Computed transverse speed of sound and formation energy of crystals that contain mercury

All values in the following table come from PET-OMat-S calculations in UPET 0.3.1 and give the transverse speed of sound and formation energy of 13 crystals that contain mercury.

| crystal | structure | transverse speed of sound (km/s) | formation energy (eV/atom) |
|---|---|---|---|
| Zn2CdHgTe2Se2 | Pc | 1.738 | -0.459 |
| ZnHgSe2 | P6_3mc | 1.710 | -0.420 |
| Hg4Te2SeS | P3m1 | 1.337 | -0.132 |
| Ac2ZnHg | Heusler | 1.255 | -0.354 |
| MgZn2Hg2Te5 | I-4m2 | 1.623 | -0.416 |
| Cd2HgSe2S | P3m1 | 1.624 | -0.478 |
| ZnHgSe2 | P3m1 | 1.698 | -0.420 |
| ZnHg2Te3 | Imm2 | 1.522 | -0.256 |
| AlHgSbSe | R3m | 1.867 | -0.254 |
| Na4HgAs2 | R-3m | 1.783 | -0.406 |
| LiCuHgI4 | P222 | 1.136 | -0.643 |
| Na4Li8Hg3Pb | Pm-3m | 1.333 | -0.220 |
| Hg5Te2S3 | I-4m2 | 1.399 | -0.118 |

Hg5Te2S3 shows the highest formation energy in this set, -0.118 eV/atom, and LiCuHgI4 the lowest, -0.643 eV/atom. The transverse speed of sound does not follow the formation energy in any recognisable pattern across this set. ZnHg2Te3 and AlHgSbSe have nearly the same formation energy, -0.256 eV/atom and -0.254 eV/atom, yet their transverse speed of sound differs clearly, at 1.522 km/s and 1.867 km/s. The 3 crystals that contain sulfur have a mean formation energy of -0.243 eV/atom, while the others average -0.385 eV/atom.